Band gaps of crystals that contain zinc

The values in the table are computed ones: the band gaps of 14 crystals that contain zinc, from HSE06@PBE runs in GPAW. The crystal structures were relaxed beforehand with PBE, a different method from the one used for these values. The mean atomic mass is not a calculated property here. It is taken straight from the composition given by the formula.

| crystal | mean atomic mass (u) | band gap (eV) |
|---|---|---|
| Zn2Al3GaO8 (Cm) | 29.24 | 4.063 |
| ZnCd2TeS2 (Imm2) | 80.32 | 1.204 |
| MgZnW2O8 (P2) | 48.78 | 4.885 |
| BaZnSe2 (P3m1) | 90.16 | 1.329 |
| Zn2SeO (Cmmm) | 56.43 | 1.103 |
| MgZnO2 (P-6m2) | 30.42 | 2.892 |
| LiZnP2HO7 (P-1) | 20.61 | 6.448 |
| Mg4ZnO5 (R-3m) | 24.26 | 5.038 |
| Zn3HgTe4 (P3m1) | 113.39 | 1.000 |
| CdZnS2 (P6_3mc) | 60.48 | 2.258 |
| MgZn2CdO4 (Cm) | 41.43 | 2.331 |
| Mg5ZnO6 (P-4m2) | 23.57 | 4.033 |
| Mg2Zn3Te4S (Cm) | 78.72 | 2.314 |
| Mg2ZnCdS4 (I-42m) | 44.33 | 3.278 |

LiZnP2HO7 has the largest band gap in the table, at 6.448 eV, and Zn3HgTe4 has the smallest band gap, at 1.000 eV. Most crystals with a higher mean atomic mass show a smaller band gap, but this holds as a tendency rather than a rule. An example that breaks the trend is MgZnW2O8, which has a higher mean atomic mass than MgZnO2 (48.78 u and 30.42 u) but a band gap that is larger (4.885 eV and 2.892 eV). Of the crystals in the table, 8 contain oxygen. Their mean band gap is 3.849 eV, while the others have a mean of 1.897 eV.